## The calculated effective hole mass and electronic permittivity of a set of crystals of three elements

Here are 9 crystals of three elements, each with its effective hole mass and electronic permittivity as calculated using r2SCAN+D3(BJ) in the unnamed code. Before any of these values were calculated, the structures were relaxed using r2SCAN.

| crystal | structure | hole mass (mₑ) | electronic relative permittivity |
|---|---|---|---|
| Sc2InN3 | P-3m1 | 0.417 | 8.4 |
| LaNbS4 | I4_1/a | 1.134 | 7.6 |
| Y2CdS4 | spinel | 0.567 | 5.5 |
| LiNbO3 | R3c | 1.937 | 4.9 |
| Lu2SO2 | Ima2 | 1.721 | 4.9 |
| CaMgSe2 | C2/m | 0.447 | 4.4 |
| Ba3SrO8 | Immm | 2.849 | 3.3 |
| Al3InO6 | R-3 | 1.960 | 3.3 |
| BaSr3O8 | Immm | 2.571 | 3.2 |

Where the effective hole mass is larger, the electronic permittivity is usually lower. One pair that breaks the pattern is LaNbS4 and CaMgSe2. Although LaNbS4 has a larger effective hole mass (1.134 mₑ, compared with 0.447 mₑ for CaMgSe2), its electronic permittivity is higher (7.6, compared with 4.4). The 5 crystals that contain oxygen have a mean effective hole mass of 2.208 mₑ, against 0.641 mₑ for the rest.